## Point defects in crystals that contain copper: distance to the site's neighbours and change in volume per atom

Set out below are the distance to the site's neighbours and change in volume per atom of 8 point defects in crystals that contain copper. Every value was calculated with UPET, using PET-OMAD-S.

| crystal | crystal structure | defect | mean distance to neighbours (Å) | change in volume (%) |
|---|---|---|---|---|
| Cu3AsSe4 | I-42m | Ni-doped, cell of 32 atoms | 2.269 | -0.45 |
| NbCu3S4 | P-43m | 12.5% P | 2.323 | -0.17 |
| AlGaCu2Se4 | I-4 | As-doped, cell of 32 atoms | 2.352 | -0.04 |
| Ga3CuP2Se2 | P-4m2 | 25% Si | 2.367 | 1.23 |
| Ni3Cu3Sb2 | P-4m2 | 12.5% Si | 2.539 | -2.05 |
| TiAl2NiCu4 | Pmmm | 12.5% Ge, +1% biaxial strain in the (010) plane | 2.651 | 0.20 |
| KCu4As2 | R-3m | Sn-doped, cell of 28 atoms | 2.689 | 1.95 |
| In2CuAu3 | P4mm | Hg-doped, cell of 24 atoms | 2.903 | 1.37 |

In most cases, the crystal with the larger change in volume per atom of a given pair is also the one with the larger distance to the site's neighbours. Compare NbCu3S4 with 12.5% P with Ni3Cu3Sb2 with 12.5% Si. With -0.17 % against -2.05 %, NbCu3S4 with 12.5% P has a larger change in volume per atom, yet its distance to the site's neighbours of 2.323 Å is smaller than the 2.539 Å of Ni3Cu3Sb2 with 12.5% Si. No crystal in the table exceeds Hg-doped In2CuAu3 in distance to the site's neighbours (2.903 Å), and none falls below Ni-doped Cu3AsSe4 (2.269 Å).